For 12 crystals that contain ruthenium, transverse speed of sound and elastic constant C44 were calculated with PBE using the unnamed plane-wave code and are tabulated below.

| crystal | transverse speed of sound (km/s) | C44 (GPa) |
|---|---|---|
| RhRu3 (P-6m2) | 3.70 | 140.7 |
| Sc3Ru2 (P6_3/m) | 2.34 | 29.8 |
| TaRu3 (Cu3Au type) | 3.10 | 172.4 |
| TaAlRu2 (P4/mmm) | 3.23 | 108.2 |
| BaRuO3 (cubic perovskite) | 3.38 | 83.4 |
| TaRuN2 (P-3m1) | 3.19 | 138.7 |
| Hf3Ru2 (P6_3/m) | 1.62 | 33.0 |
| SrRuO3 (cubic perovskite) | 3.61 | 67.5 |
| KBa3Ru2O9 (P6_3/mmc) | 2.34 | 26.7 |
| NbRuSb (half-Heusler) | 2.73 | 65.2 |
| TaRuSb (half-Heusler) | 2.49 | 71.4 |
| Ti3Ta3Cu2Ru4 (P-3m1) | 2.46 | 56.0 |

- The highest elastic constant C44 belongs to TaRu3, at 172.4 GPa. The lowest elastic constant C44 belongs to KBa3Ru2O9, at 26.7 GPa.
- On the whole, the elastic constant C44 is higher where the transverse speed of sound is higher.
- Compared with TaRu3, SrRuO3 has the higher transverse speed of sound (3.61 km/s against 3.10 km/s), yet its elastic constant C44 of 67.5 GPa is lower than the 172.4 GPa of TaRu3.
- Another exception: BaRuO3 exceeds TaRuN2 in transverse speed of sound (3.38 km/s against 3.19 km/s), while its elastic constant C44 of 83.4 GPa is lower than the 138.7 GPa of TaRuN2.
- Mean elastic constant C44: 109.3 GPa for the 5 crystals that contain tantalum, 63.8 GPa for the rest.